# Crystals of space group I-42m: calculated formation energy and band gap

For 15 crystals of space group I-42m, the table reports formation energy and band gap as obtained from calculations with LDA. These calculations were carried out in GPAW 26.7.0. Mean atomic masses are fixed by the composition. They do not depend on the calculations. LDA tends to underestimate band gaps relative to measurement.

```
crystal       mean atomic mass (u)  formation energy (eV/atom)  band gap (eV)
Au2HgSiTe4                   141.6                     −0.0386           0.00
CrGa4Fe2WGe4                  76.4                     −0.0561           0.00
ZnCu2SiTe4                    91.4                     −0.1457           0.19
In4SbP3                       84.2                     −0.1716           0.21
In4As3P                       89.4                     −0.2156           0.00
In4AsP3                       78.4                     −0.2239           0.35
Ga4As3P                       66.8                     −0.3313           0.77
Ga3InP4                       56.0                     −0.3400           1.32
Cu2ZnSnSe4                    78.4                     −0.3628           0.00
ZnCu2SiSe4                    67.1                     −0.3849           0.42
Al4As3P                       45.5                     −0.5027           1.22
ZnCu2SiS4                     43.6                     −0.6798           1.32
Hf4SiGe3S4                    90.7                     −1.2822           0.00
Hf4Si3GeS4                    83.3                     −1.3206           0.00
SrLi2GeS4                     37.8                     −1.3789           1.85
```

The data show a tendency for the band gap and the mean atomic mass to move in opposite directions. A crystal with a larger band gap mostly has a lower mean atomic mass. In4SbP3 runs against this tendency when compared with CrGa4Fe2WGe4. Its band gap is larger, with 0.21 eV as opposed to 0.00 eV. Its mean atomic mass, however, is higher, with 84.2 u as opposed to 76.4 u. Moving one element down its group gives the series Al4As3P 1.22 eV, Ga4As3P 0.77 eV, In4As3P 0.00 eV. The band gap goes down with each step.